## Formation energy and mean nearest-neighbour distance of crystals that contain hafnium

Values of formation energy and mean nearest-neighbour distance were computed with PBE in GPAW for 9 crystals that contain hafnium. They are listed below.

| crystal | structure | formation energy (eV/atom) | mean nearest-neighbour distance (Å) |
|---|---|---|---|
| HfSiO4 | P-3m1 | -2.7987 | 1.76 |
| Mg2ZrHfO6 | R3 | -3.1078 | 2.05 |
| HfWN2 | P-3m1 | -0.7285 | 2.23 |
| Ba3ZrHfSnO9 | Amm2 | -2.9345 | 2.27 |
| HfV3Si4 | Pm | -0.4519 | 2.47 |
| HfRhSi | P-62m | -1.0194 | 2.59 |
| ZrHfAs2P2 | Pm | -0.8814 | 2.65 |
| ZrHfSi4 | F222 | -0.5407 | 2.65 |
| Sr3Hf3Al16 | C2/m | -0.1670 | 2.73 |

- Sr3Hf3Al16 has the highest formation energy (-0.1670 eV/atom) and Mg2ZrHfO6 the lowest (-3.1078 eV/atom).
- A larger mean nearest-neighbour distance usually goes together with a higher formation energy in this table.
- The trend is broken by ZrHfAs2P2 and HfV3Si4. With 2.65 Å, ZrHfAs2P2 has a larger mean nearest-neighbour distance than HfV3Si4 with 2.47 Å, but the formation energy of ZrHfAs2P2 (-0.8814 eV/atom) is lower than that of HfV3Si4 (-0.4519 eV/atom).
- Of the crystals in the table, 3 contain oxygen. Their mean formation energy is -2.9470 eV/atom, while that of the others is -0.6315 eV/atom.